Listed below are electron affinity, ionisation energy, mean nearest-neighbour distance and minimum direct gap of 11 films with (11-20) faces that contain selenium. All values were calculated with LDA using CP2K.

```
crystal            crystal structure   film  electron affinity (eV)  ionisation energy (eV)  mean nearest-neighbour distance (Å)  minimum direct gap (eV)
ZnCdSe2(11-20)                  P3m1  4.1 Å                   3.591                   6.051                                2.403                     2.46
Zn2TeSe(11-20)                  P3m1  6.2 Å                   3.613                   5.710                                2.424                     2.20
ZnHgSe2(11-20)                   R3m  6.2 Å                   4.359                   5.557                                2.438                     1.20
Cd2SeS(11-20)                   P3m1  8.4 Å                   4.387                   6.056                                2.496                     1.67
AlTlSeS(11-20)                   R3m  3.7 Å                   4.359                   5.897                                2.505                     1.59
CdPbSeS(11-20)                   R3m  6.0 Å                   3.889                   5.119                                2.528                     1.65
InAgSe2(11-20)                  P3m1  8.6 Å                   4.853                   5.625                                2.544                     0.78
Cd2TeSe(11-20)                   R3m  8.9 Å                   4.231                   5.561                                2.628                     1.33
Cd2HgTe2Se(11-20)               P3m1  9.0 Å                   4.216                   5.346                                2.676                     1.13
Pb2SeS(11-20)                    R3m  4.2 Å                   3.535                   4.957                                2.687                     1.66
SnPbTeSe(11-20)                  R3m  8.8 Å                   4.136                   4.834                                2.816                     0.78
```

As a rule, though not in every case, the crystals with a larger mean nearest-neighbour distance have a lower ionisation energy. The tendency fails for Cd2SeS(11-20) and Zn2TeSe(11-20): mean nearest-neighbour distance 2.496 Å against 2.424 Å, ionisation energy 6.056 eV against 5.710 eV. The crystal with the larger mean nearest-neighbour distance, Cd2SeS(11-20), has the higher ionisation energy. Ionisation energy values of 5.897 eV for AlTlSeS(11-20) and 5.557 eV for ZnHgSe2(11-20) give another exception: the ionisation energy of AlTlSeS(11-20) is higher, although its mean nearest-neighbour distance is larger (2.505 Å against 2.438 Å).